Here are 7 crystals that contain niobium with their densities. The values come from r2SCAN calculations run in the unnamed code. Mean atomic mass comes from the formula alone, not from the calculations.

| crystal | structure | mean atomic mass (u) | density (g/cm³) |
|---|---|---|---|
| Nb3Co6AgW3 | Cm | 99.4 | 12.2 |
| HfNbMoC | P-6m2 | 94.8 | 10.2 |
| NbPb2BiO6 | Amm2 | 81.2 | 7.9 |
| NbO2 | I4_1/amd | 41.6 | 5.9 |
| TaNbP2O8 | Immm | 38.6 | 6.8 |
| NbAl5 | R-3c | 38.0 | 3.9 |
| NbVO4 | P2_1 | 34.6 | 5.2 |

- On the whole, mean atomic mass goes up with density: where the density is higher, the mean atomic mass tends to be higher too.
- This does not hold for TaNbP2O8 and NbO2, though: the density of TaNbP2O8 is higher (6.8 g/cm³ compared with 5.9 g/cm³), yet its mean atomic mass is lower than that of NbO2 (38.6 u compared with 41.6 u).
- Why is NbO2 less dense than TaNbP2O8 when its atoms are heavier? They take up more room, 11.8 Å³ per atom compared with 9.5 Å³. Since density is the mean atomic mass divided by the volume per atom, that is enough to explain it.
- The highest density belongs to Nb3Co6AgW3 (12.2 g/cm³), the lowest to NbAl5 (3.9 g/cm³).

One caveat: these calculations say nothing about whether every crystal here can be made, and some are known only on paper.